### Crystals that contain silicon: minimum direct gaps

Listed are 6 crystals that contain silicon together with their minimum direct gaps. The numbers come from calculations with GLLB-SC, run in GPAW 26.7.0. The crystal structures were relaxed beforehand with PBEsol, a different method from the one used for the values here. Keep in mind that the mean atomic mass is simply worked out from the formula and is not an output of the calculations.

| crystal | minimum direct gap (eV) | mean atomic mass (u) |
|---|---|---|
| WSi3O8 (C2) | 3.28 | 33.01 |
| SiGe5N8 (R-3m) | 3.88 | 35.95 |
| Si3Ge (R3m) | 1.67 | 39.22 |
| Si2Ge (Imma) | 1.31 | 42.93 |
| RuSi (P2_13) | 0.43 | 64.58 |
| OsSi (P2_13) | 0.76 | 109.16 |

There is a general tendency for a larger minimum direct gap to go with a lower mean atomic mass. Do not expect it to hold for every pair. There are exceptions, SiGe5N8 among them. Its minimum direct gap (3.88 eV) is larger than that of WSi3O8 (3.28 eV), while its mean atomic mass (35.95 u) is higher than that of WSi3O8 (33.01 u). Of all entries, SiGe5N8 has the largest minimum direct gap (3.88 eV) and RuSi has the smallest minimum direct gap (0.43 eV).